## Calculated maximum atomic spin moment and maximum gap near the Fermi level of manganese vacancies

The maximum atomic spin moment and maximum gap near the Fermi level shown here for 14 manganese vacancies were not measured but calculated, with PBEsol as implemented in VASP.

| crystal | crystal structure | defect | max. spin moment of an atom (μB) | max. gap near the Fermi level (eV) |
|---|---|---|---|---|
| Rb2MnTe2 | Ibam | Mn vacancy, cell of 29 atoms | 4.110 | 0.60 |
| Y2Mn2O7 | Fd-3m | Mn vacancy, cell of 43 atoms | 2.689 | 0.62 |
| BaSrMn2O6 | P6_3/mmc | Mn vacancy, cell of 39 atoms | 2.536 | 0.37 |
| MnO | R-3m | Mn vacancy, cell of 27 atoms | 4.286 | 0.68 |
| Cs2MnF6 | Fm-3m | Mn vacancy, cell of 35 atoms | 2.703 | 1.68 |
| BaMnO3 | P6_3mc | Mn vacancy, cell of 29 atoms | 2.576 | 0.44 |
| MgMn3Te4 | P-4m2 | Mn vacancy (site 1 of 2), cell of 31 atoms | 4.065 | 0.70 |
| Mn2In2O7 | Fd-3m | Mn vacancy, cell of 43 atoms | 2.788 | 0.23 |
| MgMnO3 | R-3 | Mn vacancy, cell of 39 atoms | 2.642 | 0.64 |
| MnBi2Te4 | – | Mn vacancy, sheet, cell of 27 atoms | 3.888 | 0.32 |
| TiMnO3 | R-3 | Mn vacancy, cell of 39 atoms | 4.249 | 0.66 |
| MnZnTe2 | P-4m2 | Mn vacancy, cell of 31 atoms | 4.045 | 0.36 |
| NaMnO2 | P-1 | Mn vacancy, cell of 23 atoms | 3.408 | 0.48 |
| LiMnO2 | Fddd | Mn vacancy, cell of 31 atoms | 3.490 | 0.29 |

- Ordering the crystals by maximum atomic spin moment did not bring their maximum gap near the Fermi level into any evident pattern.
- The crystals the Mn vacancy in Y2Mn2O7 and the Mn vacancy in Cs2MnF6 had nearly the same maximum atomic spin moment (2.689 μB and 2.703 μB) but clearly different values of maximum gap near the Fermi level (0.62 eV and 1.68 eV).
- The maximum gap near the Fermi level was largest for the Mn vacancy in Cs2MnF6, at 1.68 eV, and smallest for the Mn vacancy in Mn2In2O7, at 0.23 eV.